### Computed mean nearest-neighbour distance, density and maximum atomic spin moment: crystals that contain gallium

The table lists mean nearest-neighbour distance, density and maximum atomic spin moment for 6 crystals that contain gallium, calculated with HSE06 in the unnamed code.

```
crystal,structure,mean nearest-neighbour distance (Å),density (g/cm³),max. spin moment of an atom (μB)
GaFeCo2,Heusler,2.4963,8.440,3.217
MnGaRu2,Heusler,2.5844,10.138,3.699
BaCaGaRuO6,F-43m,2.1056,6.158,1.789
GdGaO3,R3c,2.0139,8.097,6.935
GdGa3O6,R3,1.9676,7.160,6.911
Ba2GaFe3O8,P3,1.9906,4.611,3.958
```

Values of density run from 4.611 g/cm³ (Ba2GaFe3O8) up to 10.138 g/cm³ (MnGaRu2). Crystals whose mean nearest-neighbour distance is larger tend to have a higher density as well. An exception: BaCaGaRuO6 has the larger mean nearest-neighbour distance (2.1056 Å against 2.0139 Å for GdGaO3) but a lower density (6.158 g/cm³ against 8.097 g/cm³). With almost equal mean nearest-neighbour distances of 2.0139 Å and 1.9906 Å, GdGaO3 and Ba2GaFe3O8 still differ clearly in density: 8.097 g/cm³ against 4.611 g/cm³.